**Computed volume per atom, density and density of states near the Fermi level for crystals that contain phosphorus**

I computed the volume per atom, density and density of states near the Fermi level for 10 crystals that contain phosphorus with optB88-vdW, using SIESTA 5.4.2, and collect the results in the following table.

```json
[
  {"crystal": "Sc2GaP3", "structure": "P-6m2", "volume per atom (Å³)": 19.0, "density (g/cm³)": 3.68, "DOS within 0.2 eV of the Fermi level (states/eV per atom)": 0.2},
  {"crystal": "GeSnP2", "structure": "I-42d", "volume per atom (Å³)": 24.2, "density (g/cm³)": 4.35, "DOS within 0.2 eV of the Fermi level (states/eV per atom)": 0.2},
  {"crystal": "Ga3InSbP3", "structure": "Pmm2", "volume per atom (Å³)": 24.7, "density (g/cm³)": 4.53, "DOS within 0.2 eV of the Fermi level (states/eV per atom)": 0.0},
  {"crystal": "Sc2TlP3", "structure": "P-6m2", "volume per atom (Å³)": 21.1, "density (g/cm³)": 5.08, "DOS within 0.2 eV of the Fermi level (states/eV per atom)": 0.4},
  {"crystal": "ZrMoP2", "structure": "Imm2", "volume per atom (Å³)": 16.7, "density (g/cm³)": 6.19, "DOS within 0.2 eV of the Fermi level (states/eV per atom)": 0.3},
  {"crystal": "TaNb4P5", "structure": "C2/m", "volume per atom (Å³)": 16.6, "density (g/cm³)": 7.07, "DOS within 0.2 eV of the Fermi level (states/eV per atom)": 0.7},
  {"crystal": "TaNbP2", "structure": "P-6m2", "volume per atom (Å³)": 16.2, "density (g/cm³)": 8.61, "DOS within 0.2 eV of the Fermi level (states/eV per atom)": 0.2},
  {"crystal": "TaReMoP3", "structure": "Amm2", "volume per atom (Å³)": 15.1, "density (g/cm³)": 10.19, "DOS within 0.2 eV of the Fermi level (states/eV per atom)": 0.4},
  {"crystal": "AlPt5P", "structure": "P4/mmm", "volume per atom (Å³)": 15.5, "density (g/cm³)": 15.78, "DOS within 0.2 eV of the Fermi level (states/eV per atom)": 0.1},
  {"crystal": "GaPt5P", "structure": "P4/mmm", "volume per atom (Å³)": 15.7, "density (g/cm³)": 16.27, "DOS within 0.2 eV of the Fermi level (states/eV per atom)": 0.2}
]
```

The volume per atom is largest for Ga3InSbP3, with 24.7 Å³, and smallest for TaReMoP3, with 15.1 Å³. Crystals with a larger volume per atom mostly have a lower density. The tendency does not hold for Ga3InSbP3 and Sc2GaP3: although the volume per atom of Ga3InSbP3 (24.7 Å³) is larger than that of Sc2GaP3 (19.0 Å³), the density of Ga3InSbP3 (4.53 g/cm³) is higher than that of Sc2GaP3 (3.68 g/cm³). The mean atomic mass explains this. For Ga3InSbP3 it is 67.33 u, for Sc2GaP3 only 42.09 u, which outweighs the larger volume per atom of Ga3InSbP3 and makes Ga3InSbP3 the denser crystal. Of the crystals in the table, 3 contain tantalum. Their mean volume per atom is 16.0 Å³, against 19.6 Å³ for the remaining ones.